The density, volume per atom and density of states near the Fermi level of selected crystals of two elements, as calculated

The data set covers 13 crystals of two elements. For each of them the density, volume per atom and density of states near the Fermi level were calculated in GPAW with PBEsol, and the results are listed in the table.

\begin{tabular}{lrrr}
\hline
crystal & density (g/cm³) & volume per atom (Å³) & DOS within 0.2 eV of the Fermi level (states/eV per atom) \\
\hline
SnC (WC type) & 7.65 & 14.2 & 0.463 \\
SbSe3 (P4/mmm) & 6.34 & 23.5 & 0.554 \\
Cs3Bi2 (C2/c) & 5.47 & 49.6 & 1.167 \\
NaGa4 (I4/mmm) & 5.05 & 19.9 & 0.213 \\
VN (wurtzite) & 5.15 & 10.5 & 0.472 \\
In3Pd2 (P-3m1) & 9.47 & 19.6 & 0.285 \\
Al2Ga (P-3m1) & 4.09 & 16.7 & 0.386 \\
W7Mo (Pm-3) & 18.07 & 15.9 & 0.326 \\
Zr2Cu (I4/mmm) & 7.29 & 18.7 & 0.593 \\
Nb2N (P-31m) & 8.43 & 13.1 & 0.390 \\
NbIr (Pmma) & 15.18 & 15.6 & 0.984 \\
CsBi (P4/mmm) & 7.47 & 38.0 & 0.432 \\
Hg2Ge (I4\_1/amd) & 11.56 & 22.7 & 0.443 \\
\hline
\end{tabular}

In this table, the density of states near the Fermi level and the volume per atom show no clear relation to each other.